The table gives calculated values of the band gaps for 11 crystals of space group R32. The calculations were done in VASP with PBE. A separate method, PBEsol, was used to relax the crystal structures before these calculations were made. Unlike the other columns, the mean atomic mass was not calculated in the runs but simply worked out from the formula.

```
crystal    mean atomic mass (u)  band gap (eV)
CaHfAl2O6                  36.9           3.95
SrY2TiO6                   40.9           2.21
SrHfAl2O6                  41.6           3.78
BaHfAl2O6                  46.6           3.21
LaScIn2O6                  51.0           2.87
LaIn2SbO6                  58.6           1.31
Cr3Mo3Si2                  62.5           0.00
Cr3Ga2Mo3                  72.9           0.00
Ag5As                     102.4           0.00
Au10SbAs                  180.5           0.00
Au5Sb                     184.4           0.00
```

The series CaHfAl2O6 3.95 eV, SrHfAl2O6 3.78 eV, BaHfAl2O6 3.21 eV changes only one element, which moves down a group of the periodic table. The band gap decreases at each step. As a rough trend, the mean atomic mass is lower for crystals whose band gap is larger. BaHfAl2O6 departs from this tendency: its band gap is larger than that of SrY2TiO6 (3.21 eV against 2.21 eV), yet its mean atomic mass is higher (46.6 u against 40.9 u).

In general, PBE gives band gaps smaller than those that are measured.